A table of crystals that contain molybdenum with bulk modulus, transverse speed of sound and Poisson's ratio

Here are 9 crystals that contain molybdenum. We calculated their bulk modulus, transverse speed of sound and Poisson's ratio with PET-OMAD-S, using UPET.

```
crystal,bulk modulus (GPa),transverse speed of sound (km/s),Poisson's ratio
TiNbMo2 (P2/m),185.13,2.4,0.3780
MoSiC2 (P6_3mc),211.42,3.8,0.3401
Ti3MoSi2Ge2 (Pmm2),143.51,3.2,0.3074
Ta2Ru3MoSi3 (Amm2),246.38,3.2,0.3028
TiRuMo2CN (Pmm2),244.80,3.7,0.2922
ZrNb2MoN4 (P-6m2),287.68,4.2,0.2794
NbMo2CN2 (P3m1),316.69,4.4,0.2744
W3Mo2Si10 (C2/m),209.20,4.4,0.1890
WMoSi4 (Cmmm),209.28,4.5,0.1885
```

The transverse speed of sound runs from 2.4 km/s for TiNbMo2 up to 4.5 km/s for WMoSi4. The Poisson's ratio and the transverse speed of sound mostly pull in opposite directions. The crystals with the higher Poisson's ratio tend to have the lower transverse speed of sound. But look at MoSiC2 and Ta2Ru3MoSi3. MoSiC2 has the higher Poisson's ratio, 0.3401 against 0.3028. Yet its transverse speed of sound is higher: 3.8 km/s against 3.2 km/s. Average the transverse speed of sound over the 3 crystals that contain titanium. You get 3.1 km/s. Over the rest, 4.1 km/s.